# Density, formation energy and lattice parameter a of crystals of space group Pmna

PBEsol calculations in the unnamed code supplied the density, formation energy and lattice parameter a of the 6 crystals of space group Pmna in the following table. Mean atomic masses were obtained from the formulae rather than computed.

| crystal | mean atomic mass (u) | density (g/cm³) | formation energy (eV/atom) | a (Å) |
|---|---|---|---|---|
| CdTe5 | 125.07 | 6.8 | 0.079 | 7.8651 |
| GeSb | 97.19 | 6.9 | 0.187 | 5.5518 |
| ZnTe5 | 117.23 | 7.1 | 0.116 | 7.7182 |
| SnSb | 120.23 | 7.2 | 0.034 | 5.7916 |
| HgTe5 | 139.77 | 7.5 | 0.104 | 7.8538 |
| Y2MnCo2Ni | 68.22 | 7.7 | -0.180 | 4.9581 |

The lattice parameter a ranges from 4.9581 Å for Y2MnCo2Ni to 7.8651 Å for CdTe5. On the whole, the lattice parameter a is larger where the mean atomic mass is higher.

An exception is SnSb: its mean atomic mass is higher than that of ZnTe5 (120.23 u against 117.23 u), yet its lattice parameter a is smaller (5.7916 Å against 7.7182 Å). Substituting one element down its group changes the lattice parameter a irregularly: ZnTe5 7.7182 Å, CdTe5 7.8651 Å, HgTe5 7.8538 Å.